Computed electron affinity, mean nearest-neighbour distance, ionisation energy and surface energy in films that contain germanium

Below are 6 films that contain germanium. Their electron affinity, mean nearest-neighbour distance, ionisation energy and surface energy come from LDA calculations run in Quantum ESPRESSO 7.5.

```
crystal           crystal structure   film  electron affinity (eV)  mean nearest-neighbour distance (Å)  ionisation energy (eV)  surface energy (J/m²)
BaZrGe2(100)                 Pmn2_1  3.9 Å                     2.8                               2.7109                    2.98                   0.94
Zn2GeS4(101)                  I-42m  9.3 Å                     3.9                               2.2100                    6.37                   0.50
Si2Ge2SnC(11-20)               P3m1  3.8 Å                     4.5                               2.1057                    5.12                   1.03
Si2GeN4(010)                 P2_1/m  7.4 Å                     5.0                               1.6957                    6.06                   2.85
Ge3N4(0001)                  P6_3/m  6.1 Å                     5.2                               1.7694                    6.48                   2.31
SiGeO4(100)                  Pmn2_1  5.5 Å                     5.3                               1.7001                    8.30                   1.52
```

No crystal here has a surface energy above that of Si2GeN4(010), which is 2.85 J/m², and none has one below that of Zn2GeS4(101), which is 0.50 J/m². As a tendency, the crystals with the higher surface energies are those with the smaller mean nearest-neighbour distances, with some exceptions. Compare BaZrGe2(100) and Zn2GeS4(101): the surface energy is 0.94 J/m² for BaZrGe2(100) and 0.50 J/m² for Zn2GeS4(101), while the mean nearest-neighbour distance is 2.7109 Å and 2.2100 Å. So here the higher surface energy goes with the larger mean nearest-neighbour distance.